## Table of work function, mean nearest-neighbour distance, band gap and density of states near the Fermi level for films with (110) faces that contain selenium

This page collects work function, mean nearest-neighbour distance, band gap and density of states near the Fermi level for 12 films with (110) faces that contain selenium. All values come from PBEsol calculations in VASP 6.6.1.

```
crystal         crystal structure                     film  work function (eV)  mean nearest-neighbour distance (Å)  band gap (eV)  DOS within 0.2 eV of the Fermi level (states/eV per atom)
LaSe(110)               rock salt                   12.8 Å                 2.4                                2.959           0.00                                                       0.54
Lu3Pb2Se5(110)                  –  10 Å, Pb at the surface                 3.2                                2.785           0.00                                                       0.47
Lu3Sn2Se5(110)                  –  10 Å, Sn at the surface                 3.6                                2.778           0.00                                                       0.48
LuSe(110)               rock salt                    9.8 Å                 3.4                                2.739           0.00                                                       0.70
TaTe3Se(110)                    –   9 Å, Se at the surface                 4.2                                2.711           0.00                                                       0.43
Lu3Sc2Se5(110)                  –  10 Å, Sc at the surface                 3.1                                2.674           0.00                                                       0.71
CdSe(110)               rock salt                    8.0 Å                 5.0                                2.660           0.00                                                       0.08
Ta4SeS(110)                  P4mm                    7.1 Å                 4.2                                2.569           0.00                                                       0.77
AgSe(110)             zinc blende                    8.3 Å                 5.7                                2.476           0.00                                                       0.89
Cu2TeSe(110)                    –   8 Å, Te at the surface                 5.0                                2.391           0.00                                                       1.05
CoNiSe4(110)                 P2/m                   11.6 Å                 4.9                                2.339           0.00                                                       0.70
CuSe(110)                       –   8 Å, Se at the surface                 5.6                                2.288           0.00                                                       0.86
```

At the top of the range for mean nearest-neighbour distance stands LaSe(110) with 2.959 Å. At the bottom stands CuSe(110) with 2.288 Å. Most crystals that have a larger mean nearest-neighbour distance show a smaller work function. The tendency does not hold for Lu3Sn2Se5(110) and Lu3Sc2Se5(110). With 2.778 Å against 2.674 Å, Lu3Sn2Se5(110) has the larger mean nearest-neighbour distance, yet its work function (3.6 eV) is larger than that of Lu3Sc2Se5(110) (3.1 eV). With 2.674 Å and 2.660 Å, Lu3Sc2Se5(110) and CdSe(110) hardly differ in mean nearest-neighbour distance. Their work functions, 3.1 eV and 5.0 eV, differ clearly.